Crystals of space group P-43m that contain tellurium: elastic constant C11, elastic constant C12 and lattice parameter a

The table lists elastic constant C11, elastic constant C12 and lattice parameter a for 14 crystals of space group P-43m that contain tellurium, calculated with PET-OMAD-S in UPET 0.3.1.

```
crystal     C11 (GPa)  C12 (GPa)  a (Å)
Na2Cd3Te4          40       23.2   6.71
Na2Ca3Te4          26       14.4   7.15
Na3VTe4            14        2.9   7.50
BaLi3GaTe4         41       20.4   6.64
Cs4SnTe4           19        4.7   7.61
Li3NbTe4           17       -1.0   6.49
CaLi3GaTe4         54       23.2   6.40
Na2Zn3Te4          46       24.8   6.43
Li2Zn3Te4          53       28.2   6.16
NaLiZn3Te4         49       28.9   6.33
Li3GaPbTe4         42       25.4   6.51
NbCu3Te4           60       21.3   5.87
Na2Mg3Te4          37       21.4   6.70
Hg4TeSe3           57       42.4   6.23
```

Of all entries, Cs4SnTe4 has the largest lattice parameter a, 7.61 Å, and NbCu3Te4 the smallest, 5.87 Å. Elastic constant C11 and lattice parameter a tend to move in opposite directions in this table. The tendency does not hold for Na2Cd3Te4 compared with Li3NbTe4. Although the elastic constant C11 of Na2Cd3Te4 is higher (40 GPa against 17 GPa), its lattice parameter a, 6.71 Å, is larger than the 6.49 Å of Li3NbTe4.